This memo covers 8 crystals of space group P4/mmm that contain nitrogen. For each one the table gives formation energy, bulk modulus and mean nearest-neighbour distance, as calculated with r2SCAN in the unnamed plane-wave code.

```
crystal    formation energy (eV/atom)  bulk modulus (GPa)  mean nearest-neighbour distance (Å)
ZrInN2                        −0.7586              202.18                                2.312
Gd4BiSbN4                     −0.9383               44.13                                2.542
Li5MoAs2N                     −0.5442               76.32                                2.225
YInN2                         −0.9115              168.94                                2.395
Ti3NbN4                       −1.7343              303.24                                2.108
TiNbN2                        −1.5267              310.68                                2.157
Mg6Zn2BN                      −0.0341               62.42                                2.339
HfV3N4                        −1.2764              288.38                                2.027
```

Of all the crystals listed, Gd4BiSbN4 has the largest mean nearest-neighbour distance (2.542 Å) and HfV3N4 the smallest (2.027 Å). In most cases a higher bulk modulus goes along with a smaller mean nearest-neighbour distance. TiNbN2 and HfV3N4 are a case where it does not hold. TiNbN2 has 310.68 GPa for bulk modulus and HfV3N4 has 288.38 GPa, yet the mean nearest-neighbour distance of TiNbN2 is larger, at 2.157 Å against 2.027 Å.